### Films that contain phosphorus: ionisation energy, band gap and electron affinity

Listed below are the ionisation energy, band gap and electron affinity of 7 films that contain phosphorus, as calculated in PySCF with PBEsol. The calculations were performed on crystal structures that had first been relaxed with PBE.

| crystal | crystal structure | film | ionisation energy (eV) | band gap (eV) | electron affinity (eV) |
|---|---|---|---|---|---|
| In2AsP(100) | Pmn2_1 | 4.3 Å | 5.248 | 1.68 | 3.567 |
| AlP(0001) | R-3m | 6.6 Å | 5.918 | 2.16 | 3.756 |
| AlGa2SbP2(100) | I-4m2 | 4.1 Å | 4.840 | 0.89 | 3.947 |
| In6BiSb2AsP2(100) | – | 9 Å, Bi at the surface | 4.250 | 0.19 | 4.064 |
| In3SbAsP(100) | – | 9 Å, As at the surface | 4.722 | 0.52 | 4.198 |
| Al5SbAs3P(010) | Imm2 | 8.2 Å | 4.884 | 0.68 | 4.208 |
| BP(110) | zinc blende | 8.0 Å | 5.769 | 0.52 | 5.253 |

Among these crystals, the electron affinity is largest for BP(110) (5.253 eV) and smallest for In2AsP(100) (3.567 eV). As a general tendency, rather than a rule, the crystals with a larger electron affinity are those with a smaller band gap. The tendency does not hold for Al5SbAs3P(010) and In6BiSb2AsP2(100). The electron affinity is 4.208 eV for Al5SbAs3P(010) and 4.064 eV for In6BiSb2AsP2(100), but the band gap of Al5SbAs3P(010), 0.68 eV, is larger than the 0.19 eV of In6BiSb2AsP2(100).